Crystals that contain tantalum and their calculated minimum optical phonon frequency, density and maximum zone-centre phonon frequency without LO shift

We consider 9 crystals that contain tantalum. Their minimum optical phonon frequency, density and maximum zone-centre phonon frequency without LO shift, given in the table, are results of PBEsol calculations carried out in VASP 6.6.1.

```
crystal      structure  min. optical phonon at Γ (cm⁻¹)  density (g/cm³)  max. phonon at Γ, no LO shift (cm⁻¹)
Na2TaNbO6        Fm-3m                             -120             5.62                                 954.3
TaSi              Cmmm                              -92            11.28                                 397.1
Ta2PbBi2O9      I4/mmm                              -73             9.98                                 769.0
TaNb3Bi2As2       Pmm2                               46            10.77                                 249.4
Ta3Cu2          I4/mmm                               99            14.51                                 202.6
ScTaO4             P-1                              127             7.42                                 790.5
TaAlNiRu          P4mm                              135            11.09                                 328.3
TaW2N3             R32                              144            15.91                                 558.9
TaNb2CN2          Amm2                              186            10.39                                 639.1
```

Of the crystals in the table, Na2TaNbO6 has the highest maximum zone-centre phonon frequency without LO shift, at 954.3 cm⁻¹, and Ta3Cu2 the lowest, at 202.6 cm⁻¹. The density and the maximum zone-centre phonon frequency without LO shift tend to move in opposite directions: where the density is higher, the maximum zone-centre phonon frequency without LO shift is mostly lower.

The tendency does not hold in every case. Compare TaW2N3 and TaNb3Bi2As2: the former has the higher density (15.91 g/cm³ against 10.77 g/cm³), but its maximum zone-centre phonon frequency without LO shift is higher (558.9 cm⁻¹ against 249.4 cm⁻¹). Averaged over the 3 crystals that contain oxygen, the maximum zone-centre phonon frequency without LO shift is 837.9 cm⁻¹. For the remaining crystals the mean is 395.9 cm⁻¹.

Where the table lists a negative phonon frequency, the frequency is in fact imaginary. We conclude that the structure, as given, is not stable.